**Calculated elastic constant C33 and lattice parameter a for crystals of space group R3m**

For 11 crystals of space group R3m, the elastic constant C33 and lattice parameter a were calculated with PET-MAD-S 1.6+D3(BJ) using UPET, and the results are collected below. Keep in mind that the mean atomic mass comes straight from the formula, not from the calculations.

| crystal | C33 (GPa) | mean atomic mass (u) | a (Å) |
|---|---|---|---|
| TiSiC2 | 375.7 | 25.0 | 3.175 |
| MoTeSe | 51.3 | 100.8 | 3.432 |
| GaBP2 | 292.4 | 35.6 | 3.500 |
| Zn4SnSe2S3 | 114.0 | 63.4 | 3.888 |
| Ga5SbAs4 | 131.4 | 77.0 | 4.052 |
| SnPbAsP | 25.3 | 108.0 | 4.076 |
| ScBiTe2Se | 55.5 | 117.6 | 4.120 |
| Cd7Se2S5 | 88.6 | 78.9 | 4.184 |
| AlIn6As7 | 111.1 | 88.6 | 4.248 |
| ZnCdAsI | 45.1 | 94.9 | 4.417 |
| Hg2TeSe | 68.3 | 151.9 | 4.488 |

TiSiC2 has the highest elastic constant C33 in the table, at 375.7 GPa, and SnPbAsP the lowest, at 25.3 GPa. In general, where the elastic constant C33 is higher, the mean atomic mass is lower, with some exceptions. Hg2TeSe does not fit this tendency. Its elastic constant C33 is higher than that of ZnCdAsI (68.3 GPa against 45.1 GPa), yet its mean atomic mass is higher (151.9 u against 94.9 u).